Here are the bulk modulus, mean nearest-neighbour distance and elastic constant C11 of 11 crystals that contain sulfur, as obtained from PET-OMAD-S calculations with UPET.

```
crystal      structure  bulk modulus (GPa)  mean nearest-neighbour distance (Å)  C11 (GPa)
HfTi7S8          P-6m2                 142                                2.454      237.7
Cu4TeSeS2          R3m                  80                                2.274       97.6
Na2ZrWS4         P-6m2                  68                                2.567      129.8
Mg2Zn3SeS4         R3m                  64                                2.355      104.5
HgS             P6_3mc                  59                                2.542       77.7
ZnHgSeS           P3m1                  58                                2.442       79.6
Cd7Se2S5         I-4m2                  57                                2.543       84.4
Ge3Te2S          P-3m1                  57                                2.828       95.3
Mg3Cd3Se2S4       P3m1                  54                                2.496       76.9
Ba3Sc2S6        I4/mmm                  51                                2.621       89.8
Cd5Te2SeS2       I-4m2                  49                                2.632       76.2
```

HfTi7S8 has the highest bulk modulus in the table at 142 GPa, and Cd5Te2SeS2 the lowest bulk modulus at 49 GPa. There is a tendency for the elastic constant C11 to be higher where the bulk modulus is higher. The trend breaks for HgS and Ba3Sc2S6. Although HgS has the higher bulk modulus of the two (59 GPa and 51 GPa), its elastic constant C11 is lower, at 77.7 GPa against 89.8 GPa.

Keep in mind that these calculations say nothing about whether each crystal can be made. Some of them exist only on paper.